Maximum atomic spin moment and maximum gap near the Fermi level across point defects in crystals that contain fluorine

Calculated maximum atomic spin moment and maximum gap near the Fermi level for 11 point defects in crystals that contain fluorine follow. Method: r2SCAN, program: the unnamed code. These calculations start from structures relaxed with PBE.

```
crystal    crystal structure                                                              defect  max. spin moment of an atom (μB)  max. gap near the Fermi level (eV)
Ca3PbF8               P4/mmm                                    F interstitial, cell of 25 atoms                             0.185                                4.80
LiF                rock salt                                        Li vacancy, cell of 53 atoms                             0.084                                9.71
AgHF2                   R-3m                                         F vacancy, cell of 51 atoms                             0.058                                1.22
CaMnF4                I4/mcm                                          In-doped, cell of 24 atoms                             4.197                                2.06
Cs3TeF                 Pm-3m                                          As-doped, cell of 35 atoms                             0.750                                1.39
CdSnF6                   R-3  Sb-doped, +3% biaxial strain in the (0001) plane, cell of 32 atoms                             0.163                                3.38
Y2P3H6F3                P321                                         F vacancy, cell of 41 atoms                             0.059                                1.75
NaCo5O3F5                 Cm                                    H interstitial, cell of 29 atoms                             2.511                                0.49
NaSb3F10                P6_3                                          Pb-doped, cell of 28 atoms                             0.130                                3.74
ZrZnF6                 Fm-3m                                    F interstitial, cell of 33 atoms                             0.513                                5.87
Li2TiF6             P4_2/mnm                           F vacancy (site 1 of 2), cell of 35 atoms                             0.429                                4.94
```

No clear link between maximum gap near the Fermi level and maximum atomic spin moment appears in these data. Of all entries, the Li vacancy in LiF shows the largest maximum gap near the Fermi level (9.71 eV) and the H interstitial in NaCo5O3F5 the smallest (0.49 eV).